Table of formation energy and mean nearest-neighbour distance for crystals that contain palladium

Here we compare 18 crystals that contain palladium. We calculate their formation energy and mean nearest-neighbour distance with PBEsol, using GPAW.

```
crystal                formation energy (eV/atom)  mean nearest-neighbour distance (Å)
SrYPd4C4 (F222)                             0.445                               2.1609
Fe9NiPd2 (P4/mmm)                           0.078                               2.4932
CdPdP4 (Pc)                                -0.176                               2.2794
Pd4GePb (P-6m2)                            -0.280                               2.6271
Ti2CuPd (Pmm2)                             -0.321                               2.6675
LaCdCuPd (F-43m)                           -0.350                               2.9684
CoPdGe2 (Pmn2_1)                           -0.363                               2.3832
Al2Cu2Au3Pd2 (P3m1)                        -0.369                               2.5772
LiInAgPd (F-43m)                           -0.403                               2.7581
AuPd5Sn2 (Amm2)                            -0.450                               2.7849
Sc4Zn4Cd2PdPt (Cm)                         -0.512                               2.6923
Pd2SiGe (Pmn2_1)                           -0.562                               2.4621
Pd2PtIrSi2Ge2 (Pm)                         -0.582                               2.4353
CoPd2PtSi4 (Pm)                            -0.647                               2.3576
Sr2Pd3Pt (R-3m)                            -0.669                               2.9000
PdPt3Si4 (Pm)                              -0.695                               2.4279
PdSnCl6 (R-3)                              -0.703                               2.4417
La2Al3Ga3Pd4 (P6/mmm)                      -0.825                               2.7073
```

Of all entries, SrYPd4C4 shows the highest formation energy (0.445 eV/atom), while La2Al3Ga3Pd4 shows the lowest formation energy (-0.825 eV/atom). Knowing the formation energy of a crystal in this table tells us little about its mean nearest-neighbour distance. The mean formation energy comes to -0.621 eV/atom for the 5 crystals that contain platinum, against -0.329 eV/atom for the rest.